### Point defects in crystals that contain antimony: defect formation energy, outward shift of the neighbours and maximum shift of a host atom

Each of the 17 point defects in crystals that contain antimony in the table was calculated with PET-OMat-S using UPET, and the columns give their defect formation energy, outward shift of the neighbours and maximum shift of a host atom.

| crystal | crystal structure | defect | defect formation energy (eV) | mean outward shift of neighbours (Å) | max. shift of a host atom (Å) |
|---|---|---|---|---|---|
| SrZrPd2Sb2 | R3m | Zr-on-Sb antisite (3-fold site), cell of 24 atoms | 3.505 | −0.20 | 0.640 |
| Al3SbAsP | P3m1 | Al vacancy (next to 3 P and 1 Sb), cell of 23 atoms | 3.442 | −0.15 | 0.551 |
| Ga3SbP2 | I-4m2 | P vacancy, cell of 29 atoms | 2.909 | −0.32 | 0.683 |
| Co2Cu2SbAs | P4mm | As vacancy, cell of 23 atoms | 2.818 | −0.03 | 0.195 |
| Al3GaSbAs2P | Amm2 | Al vacancy (next to 2 As, 1 P and 1 Sb), cell of 31 atoms | 2.762 | −0.26 | 0.859 |
| Al2Ga2Sb3As | R3m | Ga vacancy (next to 4 Sb), cell of 31 atoms | 2.041 | −0.24 | 0.403 |
| Ga6Sb3As2P | Pm | Ga vacancy (site 5 of 6), cell of 23 atoms | 1.906 | −0.25 | 0.271 |
| Bi3SbTe3S3 | – | S vacancy (next to 4 Bi and 2 Sb), sheet, cell of 19 atoms | 1.754 | −0.10 | 0.450 |
| BiSbTe2Se | – | Sb vacancy, sheet, cell of 34 atoms | 1.748 | 0.04 | 0.091 |
| BiSbTe3 | – | Te vacancy (next to 1 Bi and 2 Sb), sheet, cell of 19 atoms | 1.387 | −0.02 | 0.158 |
| Al2SbAs | C222 | Sb-on-As antisite (site 2 of 2), cell of 24 atoms | 0.799 | 0.14 | 0.141 |
| GaInSb2 | Cm | Ga vacancy, cell of 35 atoms | 0.443 | 0.03 | 0.266 |
| Ta2AgSb3 | P-4m2 | Ag vacancy, cell of 23 atoms | 0.139 | −0.07 | 0.130 |
| Al2GaSbAs2 | P3m1 | Ga-on-Al antisite (next to 1 As and 3 Sb), cell of 24 atoms | 0.061 | 0.00 | 0.020 |
| AlGaIn2Sb4 | Pmm2 | Al-on-In antisite, cell of 32 atoms | −0.064 | −0.13 | 0.128 |
| GeSb2Te2S2 | – | S-on-Te antisite (next to 3 Sb), sheet, cell of 28 atoms | −0.231 | −0.05 | 0.182 |
| GaInSbP | R3m | P-on-Sb antisite, cell of 28 atoms | −0.626 | −0.21 | 0.222 |

The maximum shift of a host atom ranges from 0.020 Å for the Ga-on-Al antisite in Al2GaSbAs2 to 0.859 Å for the Al vacancy in Al3GaSbAs2P. On the whole, the outward shift of the neighbours is smaller where the maximum shift of a host atom is larger. The Ga vacancy in GaInSb2 and the Al-on-In antisite in AlGaIn2Sb4 go against this trend. The Ga vacancy in GaInSb2 has the larger maximum shift of a host atom of the two (0.266 Å against 0.128 Å), yet its outward shift of the neighbours, 0.03 Å, is larger than that of the Al-on-In antisite in AlGaIn2Sb4, −0.13 Å. If we separate the 5 crystals that contain phosphorus from the others, their mean maximum shift of a host atom is 0.517 Å against 0.234 Å. We treat the defects as neutral and give their energies for the exchange of atoms with the pure elements.